This memo reports distance to the site's neighbours, substitution energy and change in volume per atom for 18 point defects in crystals that contain antimony. All values come from MACE-MPA-0 calculations in MACE.

| crystal | crystal structure | defect | mean distance to neighbours (Å) | substitution energy (eV) | change in volume (%) |
|---|---|---|---|---|---|
| GaIn4SbP4 | R3m | O-doped, cell of 30 atoms | 2.286 | -1.2 | -2.31 |
| CrSb2 | Pnnm | Si-doped, cell of 24 atoms | 2.617 | 0.6 | -1.90 |
| Ga2In2SbAs3 | Pm | Zn-doped, cell of 32 atoms | 2.551 | 0.0 | -1.58 |
| Na3SbSeS3 | R3m | Mo-doped, cell of 32 atoms | 2.266 | -0.7 | -1.50 |
| InCdSbTe | R3m | As-doped, cell of 28 atoms | 2.695 | -0.2 | -1.43 |
| AlB2Sb2As | P3m1 | Se-doped, cell of 24 atoms | 2.298 | 0.2 | -1.42 |
| InSb | zinc blende | Al-doped, cell of 32 atoms | 2.702 | -0.1 | -1.28 |
| GaIn2Sb2As | P3m1 | Se-doped, cell of 24 atoms | 2.745 | -0.6 | -0.92 |
| AlInSbAs | R3m | S-doped, cell of 28 atoms | 2.633 | 0.0 | -0.23 |
| B3SbAs2 | Imm2 | Si-doped, cell of 30 atoms | 2.094 | 0.5 | -0.19 |
| GaInSb2 | R3m | Cd-doped, cell of 32 atoms | 2.808 | 0.2 | -0.13 |
| Al2In2SbAs3 | R3m | Sn-doped, cell of 32 atoms | 2.716 | 0.6 | -0.12 |
| In2SbAs | R3m | Sn-doped, cell of 28 atoms | 2.792 | 0.4 | -0.02 |
| In7Sb2As5 | C2/m | Sn-doped, cell of 28 atoms | 3.044 | 0.1 | 0.18 |
| Ga3InSb4 | R3m | Te-doped, cell of 32 atoms | 2.798 | -0.2 | 0.42 |
| Ga2In3Sb3As2 | Cm | Se-doped, cell of 30 atoms | 2.704 | -0.2 | 0.79 |
| AgSbTe2 | R-3m | Mg-doped, cell of 28 atoms | 2.984 | -1.1 | 1.09 |
| AlGaSbAs | Pmm2 | Hg-doped, cell of 32 atoms | 2.729 | 0.9 | 1.28 |

The distance to the site's neighbours and the change in volume per atom mostly increase together across the table. Si-doped CrSb2 and Si-doped B3SbAs2 go the other way. Si-doped CrSb2 has the larger distance to the site's neighbours, 2.617 Å against 2.094 Å, and still its change in volume per atom is smaller, -1.90 % against -0.19 %.

The distance to the site's neighbours hardly separates Al-doped InSb (2.702 Å) from Hg-doped AlGaSbAs (2.729 Å), while the change in volume per atom does: -1.28 % against 1.28 %. At 3.044 Å, the distance to the site's neighbours of Sn-doped In7Sb2As5 is the largest in the set. Si-doped B3SbAs2 has the smallest, 2.094 Å.